# Computed density of states near the Fermi level, mean nearest-neighbour distance, Fermi velocity and density for crystals that contain vanadium

Here are the calculated density of states near the Fermi level, mean nearest-neighbour distance, Fermi velocity and density of 14 crystals that contain vanadium. Method: r2SCAN, run in the unnamed code.

| crystal | structure | DOS within 0.2 eV of the Fermi level (states/eV per atom) | mean nearest-neighbour distance (Å) | mean Fermi velocity (×10⁵ m/s) | density (g/cm³) |
|---|---|---|---|---|---|
| LiVS2 | P-3m1 | 0.326 | 2.48 | 1.13 | 3.18 |
| V2B | CdI2 type | 0.685 | 2.10 | 3.38 | 5.51 |
| ZrVB2 | P4/mmm | 0.362 | 2.29 | 6.61 | 5.55 |
| ZrVSiN | R3m | 0.533 | 2.23 | 3.18 | 5.68 |
| ZrVC | R3m | 0.790 | 2.13 | 3.21 | 6.15 |
| V2Ni | antifluorite | 1.776 | 2.40 | 2.50 | 6.25 |
| NbVB | P3m1 | 0.693 | 2.16 | 3.54 | 6.55 |
| VSe | WC type | 0.868 | 2.51 | 3.02 | 7.00 |
| NbVCO | P3m1 | 0.310 | 2.12 | 3.44 | 7.10 |
| V3Mo | P4/mmm | 1.423 | 2.62 | 3.81 | 7.48 |
| VCu2Ge | P4/mmm | 0.505 | 2.55 | 3.39 | 8.20 |
| VWC2 | R3m | 0.582 | 1.97 | 4.03 | 8.91 |
| TaVC2 | P4/mmm | 0.484 | 2.16 | 5.42 | 10.44 |
| VIr3 | Cu3Au type | 0.478 | 2.69 | 5.18 | 18.85 |

Sorted by density, the crystals show no clear pattern in mean nearest-neighbour distance. The largest mean nearest-neighbour distance is found for VIr3 (2.69 Å), the smallest mean nearest-neighbour distance for VWC2 (1.97 Å).